Maximum zone-centre phonon frequency without LO shift, longitudinal speed of sound, Poisson's ratio and Debye temperature of crystals that contain tin

All values in this table were calculated with PET-OMAD-S, using UPET. It covers the maximum zone-centre phonon frequency without LO shift, longitudinal speed of sound, Poisson's ratio and Debye temperature of 10 crystals that contain tin.

| crystal | structure | max. phonon at Γ, no LO shift (cm⁻¹) | longitudinal speed of sound (km/s) | Poisson's ratio | elastic Debye temperature (K) |
|---|---|---|---|---|---|
| Tl2SnSe3 | P-1 | 241 | 1.82 | 0.3522 | 94.2 |
| LiSnSb | Cmc2_1 | 244 | 3.14 | 0.3245 | 184.3 |
| Li2HgSnSe3S | Cm | 385 | 3.19 | 0.3363 | 181.4 |
| CuAuSn2 | R3 | 213 | 3.43 | 0.3635 | 195.1 |
| WSnO5 | Pmc2_1 | 1012 | 3.49 | 0.1352 | 294.7 |
| Ag5PdSn2 | Pmm2 | 173 | 3.78 | 0.3603 | 227.9 |
| Y3Mg2Sn | P-3m1 | 227 | 4.16 | 0.2873 | 255.6 |
| Cd3Sn3B2C2 | P-6m2 | 555 | 4.29 | 0.3365 | 274.3 |
| Si5Ge5Sn2 | Cm | 440 | 5.07 | 0.2779 | 326.6 |
| MgAl4SnN6 | Cm | 737 | 8.51 | 0.2677 | 703.3 |

In most cases, the crystals with the higher maximum zone-centre phonon frequency without LO shift showed the lower Poisson's ratio. The trend did not hold for Cd3Sn3B2C2 compared with Y3Mg2Sn. Although Cd3Sn3B2C2 had the higher maximum zone-centre phonon frequency without LO shift (555 cm⁻¹ versus 227 cm⁻¹), its Poisson's ratio (0.3365) was higher than that of Y3Mg2Sn (0.2873). The Poisson's ratio ranged from 0.1352 for WSnO5 to 0.3635 for CuAuSn2.